For 8 films that contain fluorine, the table gives the ionisation energy, band gap and electron affinity as calculated with HSE06 in VASP 6.6.1. Structures were not relaxed with the method used here but earlier, with r2SCAN.

| crystal | crystal structure | film | ionisation energy (eV) | band gap (eV) | electron affinity (eV) |
|---|---|---|---|---|---|
| BaCdPF(100) | P4/nmm | 10.9 Å | 4.06 | 1.7 | 2.40 |
| Cs2PtH3F3(110) | Fmm2 | 9.3 Å | 6.34 | 3.9 | 2.42 |
| BaAlGeF(101) | P4/nmm | 7.7 Å | 2.33 | 0.4 | 1.97 |
| Rb2NaCoF6(110) | Fm-3m | 6.1 Å | 8.44 | 4.0 | 4.46 |
| ScOF(010) | P2_1/c | 7.7 Å | 4.72 | 3.5 | 1.18 |
| BeF2(10-11) | P6_222 | 6.6 Å | 11.05 | 9.0 | 2.03 |
| LaSeF(11-20) | P6_3/mmc | 6.3 Å | 5.15 | 2.8 | 2.33 |
| Li2SnF6(10-10) | P-31m | 17.5 Å | 10.58 | 7.8 | 2.82 |

A higher ionisation energy mostly goes with a larger band gap in this table. Against this tendency, LaSeF(11-20) has a higher ionisation energy than ScOF(010) (5.15 eV against 4.72 eV) and still a smaller band gap (2.8 eV against 3.5 eV). Of all the crystals listed, BeF2(10-11) has the largest band gap (9.0 eV) and BaAlGeF(101) the smallest (0.4 eV).